Below, 11 crystals of space group I-42m are listed together with their lattice parameter a and minimum direct gap, which were obtained from N12 calculations in VASP 6.6.1. Unlike the other columns, the mean atomic mass follows directly from the formula.

| crystal | a (Å) | mean atomic mass (u) | minimum direct gap (eV) |
|---|---|---|---|
| MgAg2GeSe4 | 5.812 | 78.6 | 0.275 |
| MgCu2GeSe4 | 5.693 | 67.5 | 0.308 |
| AlCd2AuSe4 | 5.988 | 95.6 | 0.312 |
| Cu2ZnSnS4 | 5.371 | 54.9 | 0.417 |
| TiCdCu2Te4 | 6.122 | 99.7 | 0.487 |
| LiCu2SbS4 | 5.465 | 48.0 | 0.535 |
| NaCu2SbS4 | 5.780 | 50.0 | 0.681 |
| ZnCu2GeS4 | 5.248 | 49.2 | 0.853 |
| AlCd2AgSe4 | 6.034 | 84.4 | 0.885 |
| LiAlCd2Se4 | 5.994 | 71.8 | 1.722 |
| Li2MgGeSe4 | 5.702 | 53.3 | 1.750 |

Of all entries, TiCdCu2Te4 has the largest lattice parameter a, at 6.122 Å, while ZnCu2GeS4 has the smallest, at 5.248 Å. Crystals with a larger lattice parameter a tend to have a higher mean atomic mass as well. This tendency is not followed by NaCu2SbS4 and MgCu2GeSe4. Although NaCu2SbS4 has the larger lattice parameter a (5.780 Å, compared with 5.693 Å for MgCu2GeSe4), its mean atomic mass of 50.0 u is lower than the 67.5 u of MgCu2GeSe4. The mean lattice parameter a is 6.034 Å for the 4 crystals that contain cadmium and 5.582 Å for all others. The lattice parameter a of MgAg2GeSe4, 5.812 Å, is close to that of NaCu2SbS4, 5.780 Å. The mean atomic mass, however, is 78.6 u for MgAg2GeSe4 and 50.0 u for NaCu2SbS4.